# Calculated mean nearest-neighbour distance, formation energy and density for crystals that contain tungsten

I ran MACE-MPA-0 calculations in MACE for 10 crystals that contain tungsten and collected their mean nearest-neighbour distance, formation energy and density in the table below. I did not calculate the mean atomic mass. It is fixed by the formula of each crystal.

<table>
<tr><th>crystal</th><th>mean nearest-neighbour distance (Å)</th><th>mean atomic mass (u)</th><th>formation energy (eV/atom)</th><th>density (g/cm³)</th></tr>
<tr><td>PtW3 (Cu3Au type)</td><td>2.81</td><td>187</td><td>-0.01</td><td>19.7</td></tr>
<tr><td>TaWN2 (Amm2)</td><td>2.18</td><td>98</td><td>-0.66</td><td>15.8</td></tr>
<tr><td>ScPt2W (Amm2)</td><td>2.68</td><td>155</td><td>-0.57</td><td>15.5</td></tr>
<tr><td>TaW2Mo2 (I4/mmm)</td><td>2.75</td><td>148</td><td>-0.08</td><td>15.1</td></tr>
<tr><td>TaWC2 (R-3m)</td><td>2.21</td><td>97</td><td>-0.21</td><td>14.9</td></tr>
<tr><td>NbWMo2 (P2/m)</td><td>2.75</td><td>117</td><td>-0.07</td><td>11.9</td></tr>
<tr><td>TaWSi2Ge2 (P4mm)</td><td>2.66</td><td>94</td><td>-0.20</td><td>10.6</td></tr>
<tr><td>W3MoSi8 (P2/m)</td><td>2.61</td><td>73</td><td>-0.40</td><td>8.9</td></tr>
<tr><td>WMo2Si6 (Immm)</td><td>2.61</td><td>60</td><td>-0.46</td><td>7.4</td></tr>
<tr><td>NbAl6W2 (C222)</td><td>2.67</td><td>69</td><td>-0.14</td><td>7.3</td></tr>
</table>

Sorting by formation energy roughly sorts by mean nearest-neighbour distance too, since higher formation energies tend to come with larger mean nearest-neighbour distances. TaWC2 and ScPt2W go against this. TaWC2 has the higher formation energy of the two, -0.21 eV/atom compared with -0.57 eV/atom, but its mean nearest-neighbour distance, 2.21 Å, is smaller than the 2.68 Å of ScPt2W. The formation energy ranges from -0.66 eV/atom for TaWN2 to -0.01 eV/atom for PtW3.